**Crystals that contain zinc: calculated Young's modulus and mean nearest-neighbour distance**

We report the Young's modulus and mean nearest-neighbour distance of 15 crystals that contain zinc. Every value results from a calculation with MACE-MPA-0 in MACE 0.3.16.

```json
[
  {"crystal": "Zn5Te4S", "structure": "R3m", "Young's modulus (GPa)": 53.7, "mean nearest-neighbour distance (Å)": 2.59},
  {"crystal": "Mg2Zn3CdSe6", "structure": "P3m1", "Young's modulus (GPa)": 51.9, "mean nearest-neighbour distance (Å)": 2.53},
  {"crystal": "Y3Zn2Ag", "structure": "P4/mmm", "Young's modulus (GPa)": 81.7, "mean nearest-neighbour distance (Å)": 3.11},
  {"crystal": "Mg2ZnHgTe3Se", "structure": "Aem2", "Young's modulus (GPa)": 39.2, "mean nearest-neighbour distance (Å)": 2.67},
  {"crystal": "MgZnCd2Se4", "structure": "Pm", "Young's modulus (GPa)": 43.7, "mean nearest-neighbour distance (Å)": 2.58},
  {"crystal": "Ca2MgZn2O5", "structure": "R3m", "Young's modulus (GPa)": 55.5, "mean nearest-neighbour distance (Å)": 2.05},
  {"crystal": "Zn5CdSe3S3", "structure": "P3m1", "Young's modulus (GPa)": 66.9, "mean nearest-neighbour distance (Å)": 2.43},
  {"crystal": "MgZnRh4O8", "structure": "F-43m", "Young's modulus (GPa)": 112.4, "mean nearest-neighbour distance (Å)": 2.04},
  {"crystal": "ZnCd3O4", "structure": "P-43m", "Young's modulus (GPa)": 59.0, "mean nearest-neighbour distance (Å)": 2.09},
  {"crystal": "Zn6Se5S", "structure": "C2/m", "Young's modulus (GPa)": 93.1, "mean nearest-neighbour distance (Å)": 2.61},
  {"crystal": "ZnCd2Te3", "structure": "P3m1", "Young's modulus (GPa)": 36.4, "mean nearest-neighbour distance (Å)": 2.79},
  {"crystal": "YTaZnRe", "structure": "F-43m", "Young's modulus (GPa)": 114.8, "mean nearest-neighbour distance (Å)": 2.85},
  {"crystal": "CaZn2CdO4", "structure": "P3m1", "Young's modulus (GPa)": 56.6, "mean nearest-neighbour distance (Å)": 2.09},
  {"crystal": "Ba3ZnP2O", "structure": "P4/mmm", "Young's modulus (GPa)": 35.1, "mean nearest-neighbour distance (Å)": 2.51},
  {"crystal": "Zn4TeSe2S", "structure": "P3m1", "Young's modulus (GPa)": 59.6, "mean nearest-neighbour distance (Å)": 2.47}
]
```

The table spans mean nearest-neighbour distance values between 2.04 Å, for MgZnRh4O8, and 3.11 Å, for Y3Zn2Ag. Across the table, the mean nearest-neighbour distance gives no clear indication of the Young's modulus.